The following values of distance to the site's neighbours and change in volume per atom were computed for 14 point defects in crystals that contain nitrogen. All calculations were performed with PBE in CP2K 2026.2.

```
crystal    crystal structure                                                             defect  mean distance to neighbours (Å)  change in volume (%)
Ta4NbN5                 Amm2                                                              10% O                            2.247                 0.308
TaWN2                  P-6m2                                                            5.56% O                            2.300                 0.879
ZrTiN2                  R-3m                                                             25% Pb                            2.432                 5.681
ScAlN2                P4/mmm  Hf-doped, +2% biaxial strain in the (001) plane, cell of 32 atoms                            2.170                 0.124
TaVN2                    P-6                                                           16.7% Nb                            2.168                 0.072
Zr2HfN3                P-3m1                                                            8.33% F                            2.452                 1.320
Al2Ga2P3N                 Pm                                                            8.33% S                            2.411                 0.011
Sc5AlN6                 P2/m                                                             20% Mg                            2.290                -0.741
Al2GaN3               P6_3mc                                                            16.7% C                            2.024                 1.852
NbN                  WC type                  12.5% C, −0.5% biaxial strain in the (0001) plane                            2.230                -0.165
VN                 NiAs type                                                              25% O                            2.125                 1.571
WN2                    Fd-3m                                          O-doped, cell of 24 atoms                            1.881                 0.148
TaNb4N5                P-6m2                                                             25% Bi                            2.775                11.418
ZrHf5N6                P-6m2                                                            6.67% W                            2.223                -0.949
```

- At one end of the range lies TaNb4N5 with 25% Bi, whose change in volume per atom of 11.418 % is the largest in the table. At the other end lies ZrHf5N6 with 6.67% W, with -0.949 %.
- No clear relation between the change in volume per atom and the distance to the site's neighbours can be seen in this table.
- A mean change in volume per atom of 3.854 % is obtained for the 3 crystals that contain niobium, and one of 0.906 % for the rest.